Using the unnamed code with PBEsol, we calculated the band gap and mean nearest-neighbour distance for 7 crystals of space group R3m that contain sulfur. The table shows what came out. The mean atomic mass simply follows from each formula and does not come from the calculations.

| crystal | band gap (eV) | mean nearest-neighbour distance (Å) | mean atomic mass (u) |
|---|---|---|---|
| InAgSeS | 0.00 | 2.71 | 83.43 |
| Sn4Se3S5 | 0.50 | 2.61 | 72.67 |
| MgHgS2 | 0.70 | 2.47 | 72.25 |
| Zn4PbS5 | 0.58 | 2.37 | 62.90 |
| Mg2Zn3S5 | 2.28 | 2.35 | 40.51 |
| TaCu3SeS3 | 1.77 | 2.32 | 68.34 |
| AlAgSeS | 0.00 | 2.32 | 61.47 |

As a rule of thumb for this table, the mean atomic mass is higher in crystals whose mean nearest-neighbour distance is larger. The tendency does not hold everywhere. Compare Mg2Zn3S5 and TaCu3SeS3: the mean nearest-neighbour distance is 2.35 Å for Mg2Zn3S5 and 2.32 Å for TaCu3SeS3, while the mean atomic mass is 40.51 u for Mg2Zn3S5 and 68.34 u for TaCu3SeS3, so the mean atomic mass of Mg2Zn3S5 is lower.